For 14 crystals of space group Cm, we calculated formation energy and mean nearest-neighbour distance with PBE+D3(BJ) as implemented in CP2K 2026.2, and the results are collected below.

```
crystal	formation energy (eV/atom)	mean nearest-neighbour distance (Å)
AlGa2In9As12	-0.19	2.5770
As2P5Cl3	-0.12	2.3902
Al3Ga2InN6	-0.91	1.9226
GaB5PN5	-0.90	1.5246
AlGaIn2O6	-1.89	1.9429
AlB5PN5	-0.92	1.5206
Al4In4P7N	-0.35	2.3085
InB5PN5	-0.84	1.5505
AlGa3In2Sb3As3	-0.14	2.5538
Bi3Sb5	0.00	2.9700
Ge2Sn	0.05	2.5372
Si7GeSn4	0.14	2.4429
Ga3In2As3P2	-0.28	2.4441
AlIn4Sb3As2	-0.12	2.6412
```

The formation energy runs from -1.89 eV/atom for AlGaIn2O6 up to 0.14 eV/atom for Si7GeSn4. The mean nearest-neighbour distance and the formation energy tend to go up together: where the mean nearest-neighbour distance is larger, the formation energy is mostly higher as well. The tendency does not hold for AlGa2In9As12 compared with Si7GeSn4. Although the mean nearest-neighbour distance of AlGa2In9As12 is larger, at 2.5770 Å against 2.4429 Å, its formation energy of -0.19 eV/atom is lower than the 0.14 eV/atom of Si7GeSn4. GaB5PN5 and AlGaIn2O6 form one more exception. Although AlGaIn2O6 has the larger mean nearest-neighbour distance (1.9429 Å, compared with 1.5246 Å for GaB5PN5), the formation energy of AlGaIn2O6 is lower, at -1.89 eV/atom against -0.90 eV/atom. Here the formation energy increases step by step as one element moves down its group: AlB5PN5 -0.92 eV/atom, GaB5PN5 -0.90 eV/atom, InB5PN5 -0.84 eV/atom.